Crystals of space group C2/m: formation energy, mean nearest-neighbour distance and density

What follows are the calculated formation energy, mean nearest-neighbour distance and density of 7 crystals of space group C2/m. The method was LDA, and the program was SIESTA 5.4.2. The mean atomic mass comes from the formula alone, not from the calculations.

| crystal | formation energy (eV/atom) | mean nearest-neighbour distance (Å) | mean atomic mass (u) | density (g/cm³) |
|---|---|---|---|---|
| YScAl2N4 | -1.975 | 2.0950 | 30 | 4.9 |
| LiScZr2O6 | -3.501 | 1.9959 | 33 | 4.0 |
| Cr2CuAgO4 | -1.579 | 1.9243 | 42 | 6.5 |
| SiGePb2O8 | -1.646 | 1.8763 | 54 | 8.0 |
| WMoSe4 | -0.612 | 2.5296 | 99 | 8.3 |
| Cu2AuSn3 | -0.024 | 2.6143 | 113 | 9.7 |
| Sb4Te5Se | -0.157 | 3.0128 | 120 | 6.5 |

In most cases, the crystals with the higher mean atomic mass also show the higher formation energy. LiScZr2O6 and YScAl2N4 break the pattern. The mean atomic mass of LiScZr2O6, 33 u, is higher than the 30 u of YScAl2N4. Even so, its formation energy is lower: -3.501 eV/atom against -1.975 eV/atom. The formation energy is highest for Cu2AuSn3 (-0.024 eV/atom) and lowest for LiScZr2O6 (-3.501 eV/atom). The 3 crystals that contain oxygen have a mean formation energy of -2.242 eV/atom. The others average -0.692 eV/atom.